Crystals that contain sulfur: minimum direct gap and effective electron mass

Below are the minimum direct gap and effective electron mass of 9 crystals that contain sulfur. We calculated them with optB88-vdW, using VASP. The calculations used structures already relaxed with a different method, PBEsol. Bear in mind that the mean atomic mass is not a computed value. The formula fixes it.

```
crystal          mean atomic mass (u)  minimum direct gap (eV)  electron mass (mₑ)
Cd5PbSe3S3 (Cm)                  91.9                      1.2                0.19
Ge5Te2Se2S (Cm)                  80.8                      0.4                0.14
TaCuS3 (Pnma)                    68.1                      0.4                0.85
TaCu3S4 (I-42m)                  62.5                      0.8                0.49
TaCu3S4 (P-43m)                  62.5                      2.4                1.24
Mg3Te2S (P-3m1)                  60.0                      1.3                0.25
NbCu3S4 (P-43m)                  51.5                      2.1                1.22
MgCu2SnS4 (I-4)                  49.8                      0.4                0.10
VCu3S4 (P-43m)                   46.2                      1.4                1.74
```

Compare the effective electron mass with the minimum direct gap. In most cases the crystal whose effective electron mass is larger also has the larger minimum direct gap. TaCuS3 and Cd5PbSe3S3 break the pattern. With 0.85 mₑ against 0.19 mₑ, TaCuS3 has the larger effective electron mass. Its minimum direct gap of 0.4 eV is smaller than the 1.2 eV of Cd5PbSe3S3. VCu3S4 has the largest effective electron mass in the table, at 1.74 mₑ. MgCu2SnS4 has the smallest effective electron mass, at 0.10 mₑ.